We calculated the surface energy, mean nearest-neighbour distance and band gap of 6 films that contain aluminium with PBE in the unnamed plane-wave code. The table reports the results.

\begin{tabular}{lrrrrr}
\hline
crystal & crystal structure & film & surface energy (J/m²) & mean nearest-neighbour distance (Å) & band gap (eV) \\
\hline
AlInSbN(11-20) & P3m1 & 3.9 Å & 0.1 & 2.08 & 1.42 \\
AlBAs2(11-20) & R3m & 13.0 Å & 0.5 & 2.17 & 0.24 \\
Al6As5P(010) & Cm & 6.0 Å & 0.8 & 2.43 & 0.41 \\
Al2In2CoAu(11-20) & R-3m & 4.2 Å & 0.9 & 2.56 & 0.00 \\
AlCuAg(100) & I4mm & 7.9 Å & 1.2 & 2.58 & 0.00 \\
VAl3(100) & I4/mmm & 7.5 Å & 1.9 & 2.65 & 0.00 \\
\hline
\end{tabular}

Where the band gap is larger, the mean nearest-neighbour distance is usually smaller. One exception is Al6As5P(010). Its band gap of 0.41 eV exceeds the 0.24 eV of AlBAs2(11-20), but its mean nearest-neighbour distance (2.43 Å) is larger than that of AlBAs2(11-20) (2.17 Å).